The 14 films with (101) faces in the table are listed with their mean nearest-neighbour distance, band gap, surface energy and ionisation energy. These were obtained from calculations with HSE06 in the unnamed plane-wave code.

```
crystal         crystal structure    film  mean nearest-neighbour distance (Å)  band gap (eV)  surface energy (J/m²)  ionisation energy (eV)
TiO2(101)                I4_1/amd   7.0 Å                                1.841            4.5                    0.5                   8.702
HfO2(101)                P4_2/nmc  11.7 Å                                2.067            5.9                    1.2                   7.741
GeO2(101)                P4_12_12   8.2 Å                                1.750            5.3                    0.6                   9.774
SiO2(101)                P4_12_12   8.2 Å                                1.620            7.1                    1.2                   9.704
BiVO4(101)                 I4_1/a   4.7 Å                                1.759            4.6                    0.1                   7.571
ScVO4(101)                 I4_1/a   8.8 Å                                1.760            4.4                    0.8                   7.475
HfGeO4(101)                I4_1/a  13.2 Å                                1.815            5.1                    1.6                   7.251
SrAlGaSe4(101)             P4/nbm   9.6 Å                                2.450            2.9                    0.6                   6.325
Sr3Al2O6(101)              I4/mmm   3.7 Å                                1.987            4.0                    0.9                   5.807
CaWO4(101)                 I4_1/a  14.2 Å                                1.875            5.9                    0.6                   7.269
LaZnPO(101)                P4/nmm   3.6 Å                                2.286            2.6                    0.7                   4.302
BeO(101)                 P4_2/mnm  11.6 Å                                1.569            7.2                    1.7                   8.369
YVO4(101)                  I4_1/a  13.7 Å                                1.793            4.7                    0.9                   6.934
LaNbO4(101)                I4_1/a   9.7 Å                                1.934            5.4                    0.9                   6.292
```

The highest ionisation energy belongs to GeO2(101) (9.774 eV), the lowest ionisation energy to LaZnPO(101) (4.302 eV). In most cases, a crystal whose mean nearest-neighbour distance is larger has a lower ionisation energy.

HfO2(101) and YVO4(101) run against this tendency. HfO2(101) has the larger mean nearest-neighbour distance, 2.067 Å against 1.793 Å, but its ionisation energy, 7.741 eV, is higher than the 6.934 eV of YVO4(101). With mean nearest-neighbour distance values of 1.750 Å and 1.759 Å, GeO2(101) and BiVO4(101) are nearly alike in this respect, yet their ionisation energy is 9.774 eV and 7.571 eV, respectively.